# Calculated lattice parameter a, minimum optical phonon frequency and maximum zone-centre phonon frequency without LO shift of crystals of space group Imm2 that contain arsenic

Consider 9 crystals of space group Imm2 that contain arsenic. For each of them, lattice parameter a, minimum optical phonon frequency and maximum zone-centre phonon frequency without LO shift were calculated with LDA, using VASP, and the results are collected in the table.

```
crystal,a (Å),min. optical phonon at Γ (cm⁻¹),"max. phonon at Γ, no LO shift (cm⁻¹)"
In3SbAsP,4.32,38.8,292
AlIn2SbAs2,4.27,46.2,332
In3AsP2,4.17,56.5,329
Ga3SbAsP,4.03,58.8,339
In2BAsP2,3.81,62.4,708
Al3Sb2As,4.22,63.5,348
Al4GaAs5,3.99,67.7,367
Al3AsP2,3.90,107.0,437
B3SbAsP,3.40,139.0,731
```

Of all entries, In3SbAsP shows the largest lattice parameter a (4.32 Å), while B3SbAsP shows the smallest (3.40 Å). Lattice parameter a and maximum zone-centre phonon frequency without LO shift tend to move in opposite directions here, a larger lattice parameter a mostly coming with a lower maximum zone-centre phonon frequency without LO shift. Against the tendency, AlIn2SbAs2 combines a larger lattice parameter a than In3AsP2 (4.27 Å against 4.17 Å) with a maximum zone-centre phonon frequency without LO shift that is higher (332 cm⁻¹ against 329 cm⁻¹).